How point defects in crystals that contain aluminium compare: outward shift of the neighbours and maximum shift of a host atom

We calculated the outward shift of the neighbours and maximum shift of a host atom of 14 point defects in crystals that contain aluminium. The method was LDA, and the program was CP2K. The results fill the table below.

\begin{tabular}{lrrrr}
\hline
crystal & crystal structure & defect & mean outward shift of neighbours (Å) & max. shift of a host atom (Å) \\
\hline
Ti4AlGeC2 & P-6m2 & Al-on-Ge antisite, −1.2\% biaxial strain in the (0001) plane, cell of 32 atoms & 0.01 & 0.030 \\
Al2In3As4P & R3m & P-on-As antisite (next to 4 In), cell of 30 atoms & -0.06 & 0.066 \\
Al3BAs2P2 & P3m1 & Al-on-As antisite (next to 1 Al and 3 B), cell of 32 atoms & 0.07 & 0.085 \\
Al12Sb2AsP9 & Cm & P-on-Al antisite (site 8 of 8), cell of 24 atoms & 0.03 & 0.096 \\
Al2GaInSb4 & I-42m & In-on-Al antisite, cell of 32 atoms & 0.11 & 0.117 \\
AlGaIn2As4 & R3m & Ga-on-As antisite (next to 1 Al and 3 In), cell of 32 atoms & 0.00 & 0.134 \\
Al5InSb6 & Pm & Al vacancy (site 5 of 5), cell of 23 atoms & -0.22 & 0.303 \\
Al2SbAs & P-4m2 & As vacancy, cell of 31 atoms & -0.32 & 0.503 \\
Al2CdSnO6 & P-3m1 & O vacancy (next to 1 Al), cell of 29 atoms & 0.51 & 0.524 \\
Al3SbAs2 & Imm2 & Sb vacancy, cell of 29 atoms & -0.28 & 0.652 \\
Al8Sb3As2P3 & P3m1 & Sb-on-Al antisite (next to 1 As and 3 Sb), cell of 48 atoms & 0.29 & 0.844 \\
Al2Ga2Sb3As & Pm & Sb vacancy (site 3 of 3), cell of 31 atoms & -0.35 & 0.896 \\
Al2Se3 & Cc & Se vacancy (site 3 of 3), cell of 29 atoms & 0.07 & 1.168 \\
AlGaSbP & R3m & P vacancy, cell of 27 atoms & -0.52 & 2.182 \\
\hline
\end{tabular}

The outward shift of the neighbours and the maximum shift of a host atom show no clear link in this table. At the top for maximum shift of a host atom stands the P vacancy in AlGaSbP, with 2.182 Å. At the bottom stands the Al-on-Ge antisite in Ti4AlGeC2, with 0.030 Å.